Films that contain germanium: mean nearest-neighbour distance, density of states near the Fermi level and work function

For a first look at films that contain germanium, the table shows the mean nearest-neighbour distance, density of states near the Fermi level and work function of 9 of them, as calculated with LDA in the unnamed plane-wave code.

```
crystal          crystal structure                    film  mean nearest-neighbour distance (Å)  DOS within 0.2 eV of the Fermi level (states/eV per atom)  work function (eV)
CaGe(001)                     Cmcm                   7.9 Å                                2.778                                                        0.5               3.746
TaGeAs(0001)                     –  9 Å, As at the surface                                2.613                                                        0.4               4.691
TaGe2(0001)                      –  9 Å, Ge at the surface                                2.586                                                        0.6               4.615
TaSiGe(0001)                     –  9 Å, Si at the surface                                2.530                                                        0.6               4.647
Pt2SiGe(110)                Pmc2_1                   9.3 Å                                2.422                                                        0.3               5.035
Ni4Si2GeSn(100)                  –  9 Å, Sn at the surface                                2.311                                                        0.3               4.539
Ni4PtSi2Ge(100)                  –  9 Å, Pt at the surface                                2.284                                                        0.5               5.303
Ni4PdSi2Ge(100)                  –  9 Å, Pd at the surface                                2.277                                                        0.5               5.101
Si4Ge3C(010)                    Cm                   7.3 Å                                2.110                                                        0.2               4.942
```

As a general tendency, the work function is smaller where the mean nearest-neighbour distance is larger. TaGeAs(0001) and Ni4Si2GeSn(100) go against this. With 2.613 Å, TaGeAs(0001) has the larger mean nearest-neighbour distance (for Ni4Si2GeSn(100) it is 2.311 Å), but the work function of TaGeAs(0001), 4.691 eV, is larger than that of Ni4Si2GeSn(100), 4.539 eV.

Ni4PtSi2Ge(100) and Si4Ge3C(010) are another exception: Ni4PtSi2Ge(100) has the larger mean nearest-neighbour distance (2.284 Å against 2.110 Å), yet its work function is larger than that of Si4Ge3C(010) (5.303 eV against 4.942 eV). Of all the crystals in the table, CaGe(001) has the largest mean nearest-neighbour distance, 2.778 Å, and Si4Ge3C(010) has the smallest, 2.110 Å.